**Results for crystals that contain carbon, mean nearest-neighbour distance, density and formation energy**

Calculated here with r2SCAN in GPAW: mean nearest-neighbour distance, density and formation energy of 12 crystals that contain carbon, one row per crystal. Unlike the other columns, the mean atomic mass was not obtained from the calculations. It follows from the formula.

```
crystal              mean atomic mass (u)  mean nearest-neighbour distance (Å)  density (g/cm³)  formation energy (eV/atom)
Ta3AlC2 (P6_3/mmc)                     99                                 2.30            12.42                       −0.68
Zr6CN5 (P2/m)                          52                                 2.29             7.14                       −1.83
Ta8NbWC10 (P2/m)                       92                                 2.22            13.87                       −0.64
Nb5MoC3N3 (P3m1)                       53                                 2.18             8.20                       −0.80
Ti3TaNb2C6 (P2/m)                      49                                 2.18             7.53                       −0.92
TiNb2CN2 (P3m1)                        46                                 2.18             7.20                       −1.19
Zr4Al3C6 (P6_3/mmc)                    40                                 2.17             5.36                       −0.79
HfVWC2 (R3m)                           87                                 2.13            12.03                       −0.51
W2C (Pbcn)                            127                                 2.11            16.90                       −0.06
VRuCN (P3m1)                           45                                 2.04             7.92                       −0.26
Si6GeC5 (Pmm2)                         25                                 1.93             3.57                       −0.04
SiC (Iba2)                             20                                 1.76             3.30                        0.45
```

On the whole, mean nearest-neighbour distance and formation energy move in opposite directions. Where the mean nearest-neighbour distance is larger, the formation energy is mostly lower. An exception is Ta3AlC2 against TiNb2CN2. Its mean nearest-neighbour distance is larger (2.30 Å against 2.18 Å), yet its formation energy is higher (−0.68 eV/atom against −1.19 eV/atom). A further pair goes against the trend as well. Compared with Nb5MoC3N3, Ta8NbWC10 has the larger mean nearest-neighbour distance, 2.22 Å against 2.18 Å, but its formation energy, at −0.64 eV/atom, is higher than the −0.80 eV/atom of Nb5MoC3N3. Of all entries, Ta3AlC2 comes out with the largest mean nearest-neighbour distance (2.30 Å) and SiC with the smallest mean nearest-neighbour distance (1.76 Å).